# Table of minimum direct gaps for crystals that contain gallium

For 12 crystals that contain gallium, the minimum direct gaps were calculated with r2SCAN, using GPAW 26.7.0, and are listed below. Before these calculations, all structures had been relaxed with PBE. Unlike the other columns, the mean atomic mass comes directly from the formula.

| crystal | structure | minimum direct gap (eV) | mean atomic mass (u) |
|---|---|---|---|
| GaAlP2 | Pmc2_1 | 2.0 | 39.7 |
| AlGaO3 | R32 | 4.6 | 28.9 |
| AlGaIn2N4 | Cm | 1.1 | 47.8 |
| ScGa2InO6 | R3 | 3.2 | 39.5 |
| ScGaO3 | R3c | 4.2 | 32.5 |
| AlGaCu2O4 | P-3m1 | 2.4 | 36.0 |
| Al2Ga5InAs8 | Cm | 0.6 | 69.8 |
| GaSb | zinc blende | 0.1 | 95.7 |
| Y5GaN6 | Cm | 1.4 | 49.9 |
| Y2GaInO6 | P-6m2 | 3.0 | 45.8 |
| AlGa2InP4 | Cm | 1.6 | 50.6 |
| Al2GaInP4 | P-42m | 1.9 | 45.3 |

As a tendency, the crystals with the higher mean atomic masses have the smaller minimum direct gaps. The tendency does not hold for Y2GaInO6 compared with GaAlP2. Although the mean atomic mass of Y2GaInO6 is higher, at 45.8 u against 39.7 u, its minimum direct gap of 3.0 eV is larger than the 2.0 eV of GaAlP2. A mean minimum direct gap of 3.5 eV is found for the 5 crystals that contain oxygen, compared with 1.2 eV for the rest.